**Calculated minimum optical phonon frequency, density, mean nearest-neighbour distance and maximum zone-centre phonon frequency without LO shift for crystals of space group R3m**

The table lists the minimum optical phonon frequency, density, mean nearest-neighbour distance and maximum zone-centre phonon frequency without LO shift of 15 crystals of space group R3m, all calculated with PET-OMAD-S in UPET.

```
crystal      min. optical phonon at Γ (cm⁻¹)  density (g/cm³)  mean nearest-neighbour distance (Å)  max. phonon at Γ, no LO shift (cm⁻¹)
GeSn2C2                                   29              6.5                               2.1514                                 765.5
Sc2AlIn2N5                                92              6.2                               2.2121                                 654.7
HfNbSiC                                  131              8.9                               2.3381                                 627.3
Al7SbAs6                                  35              3.8                               2.4696                                 375.0
Al3Ga2Sb4As                               33              4.7                               2.5935                                 344.3
Zn5SeS4                                   43              4.5                               2.3283                                 336.9
InCuTeS                                   33              5.5                               2.4146                                 269.1
Mg2Cd2HgTe5                               14              5.4                               2.7990                                 262.8
ZnCdSe2                                   42              5.5                               2.4898                                 210.1
Zn4CdTe5                                  27              5.8                               2.6452                                 198.2
ZnInSbTe                                  41              5.7                               2.6779                                 188.3
TiCdBi2                                   52              8.6                               2.8503                                 183.4
HgPbTeSe                                  16              6.9                               2.7812                                 147.7
HgCdTe2                                   15              6.8                               2.8162                                 142.7
Bi3Sb                                     49              9.3                               3.0417                                 128.2
```

As the mean nearest-neighbour distance grows, the maximum zone-centre phonon frequency without LO shift tends to fall, though not in every case. An exception appears between Al7SbAs6 (mean nearest-neighbour distance 2.4696 Å, maximum zone-centre phonon frequency without LO shift 375.0 cm⁻¹) and Zn5SeS4 (mean nearest-neighbour distance 2.3283 Å, maximum zone-centre phonon frequency without LO shift 336.9 cm⁻¹). The mean nearest-neighbour distance is larger for Al7SbAs6, but its maximum zone-centre phonon frequency without LO shift is higher. Likewise, Al3Ga2Sb4As has a larger mean nearest-neighbour distance than InCuTeS (2.5935 Å against 2.4146 Å), and still its maximum zone-centre phonon frequency without LO shift is higher: 344.3 cm⁻¹ for Al3Ga2Sb4As, 269.1 cm⁻¹ for InCuTeS. The mean nearest-neighbour distance barely separates HfNbSiC (2.3381 Å) from Zn5SeS4 (2.3283 Å), while the maximum zone-centre phonon frequency without LO shift does: 627.3 cm⁻¹ against 336.9 cm⁻¹. Of all entries, Bi3Sb has the largest mean nearest-neighbour distance, 3.0417 Å, and GeSn2C2 the smallest, 2.1514 Å.